The table below lists net spin moment per atom and volume per atom for 15 crystals of space group Pnma that contain gallium, calculated with PBE+U in VASP.

```
crystal,net moment per atom (μB),volume per atom (Å³)
BaGdGa,0.000,33.62
SrGaFeO4,0.000,11.60
GaCdCoO4,0.000,10.20
GaCo2O3F,0.857,11.87
EuMnAl2Ga,0.943,19.79
EuGaIn4Au,1.019,25.29
Ca2GdGaAs3,1.102,25.13
EuYGaSi3,1.169,21.54
EuGaBi4,1.200,33.49
EuGaNi2,1.754,17.86
EuGaAg2,1.788,22.85
GdGaCo,2.359,21.07
EuGaRh,2.368,21.14
GdGaRh,2.401,19.65
EuMgGa,2.450,26.63
```

The largest volume per atom in the table belongs to BaGdGa (33.62 Å³), the smallest to GaCdCoO4 (10.20 Å³). Net spin moment per atom and volume per atom do not appear to be connected in any clear way here. Averaged over the 3 crystals that contain oxygen, the volume per atom is 11.22 Å³. For the rest it is 24.00 Å³.